### Calculated band gap and formation energy of crystals of space group P312 that contain oxygen

The table lists the band gap and formation energy of 16 crystals of space group P312 that contain oxygen, calculated with PBE in VASP 6.6.1. Unlike the other columns, the mean atomic mass is fixed by the formula alone.

| crystal | band gap (eV) | mean atomic mass (u) | formation energy (eV/atom) |
|---|---|---|---|
| LaHfTaO6 | 4.2 | 66 | -3.341 |
| LaTaVO6 | 0.0 | 52 | -2.927 |
| PbSbPO6 | 2.4 | 51 | -1.582 |
| LuTiTeO6 | 0.0 | 50 | -2.381 |
| AlGaIn2O4 | 0.0 | 49 | -1.775 |
| BaMoGeO6 | 1.7 | 45 | -2.153 |
| BaNbAsO6 | 2.0 | 45 | -2.291 |
| SrGeTeO6 | 3.0 | 43 | -1.818 |
| AlInCu2O4 | 0.8 | 42 | -1.562 |
| LaTiAsO6 | 2.6 | 40 | -2.561 |
| LuTiSO6 | 0.0 | 39 | -2.187 |
| CaMoGeO6 | 1.9 | 34 | -2.145 |
| CaNbAsO6 | 2.3 | 34 | -2.273 |
| YTiSO6 | 0.0 | 29 | -2.184 |
| LiPdClO6 | 1.3 | 27 | -0.118 |
| ScTiSO6 | 0.0 | 25 | -2.099 |

No evident pattern links the band gap to the mean atomic mass among these crystals. A mean band gap of 0.0 eV holds for the 3 crystals that contain sulfur, and one of 1.7 eV for the others.